Crystals that contain barium: density, volume per atom and formation energy

Calculated quantities: density, volume per atom and formation energy. Set: 13 crystals that contain barium. Method: PBEsol. Program: SIESTA 5.4.2.

| crystal | structure | density (g/cm³) | volume per atom (Å³) | formation energy (eV/atom) |
|---|---|---|---|---|
| BaNi2BiAs | I4mm | 8.3 | 21.680 | -0.451 |
| BaSrNb2O6 | P4/mmm | 6.3 | 13.314 | -3.098 |
| Ba4NaSb3O | I4/mcm | 5.2 | 34.032 | -1.449 |
| BaSnSO2 | P4/mmm | 5.8 | 18.208 | -1.703 |
| Ba3SrTa2O9 | P-3m1 | 7.3 | 15.351 | -3.232 |
| BaSrTiNbO6 | Pmmm | 6.0 | 12.743 | -3.333 |
| BaCaSn2O6 | P4/mmm | 6.2 | 13.784 | -2.240 |
| BaSrTi2O6 | P4/mmm | 5.7 | 12.222 | -3.394 |
| Ba4As3 | I-43d | 5.3 | 34.350 | -1.237 |
| Ba2NiWSe6 | Fm-3m | 6.8 | 24.357 | -0.853 |
| Ba2CaZrHf2O9 | Amm2 | 7.1 | 14.171 | -3.591 |
| Ba2SnPbO6 | I4/m | 7.7 | 15.074 | -2.158 |
| BaHfSO2 | P4/mmm | 7.1 | 17.764 | -2.906 |

Of all entries, Ba4As3 has the largest volume per atom, 34.350 Å³, and BaSrTi2O6 the smallest, 12.222 Å³. Crystals with a larger volume per atom mostly have a higher formation energy as well. Ba3SrTa2O9 and BaCaSn2O6 deviate from this tendency. Ba3SrTa2O9 has the larger volume per atom of the two (15.351 Å³ against 13.784 Å³), yet its formation energy is lower than that of BaCaSn2O6 (-3.232 eV/atom against -2.240 eV/atom). Another exception occurs for Ba4NaSb3O relative to BaNi2BiAs. Volume per atom: 34.032 Å³ for Ba4NaSb3O, 21.680 Å³ for BaNi2BiAs, so the volume per atom of Ba4NaSb3O is larger. Formation energy: -1.449 eV/atom for Ba4NaSb3O, -0.451 eV/atom for BaNi2BiAs, so the formation energy of Ba4NaSb3O is lower. Splitting the table into the 10 crystals that contain oxygen and the remainder gives mean volumes per atom of 16.666 Å³ and 26.796 Å³, respectively.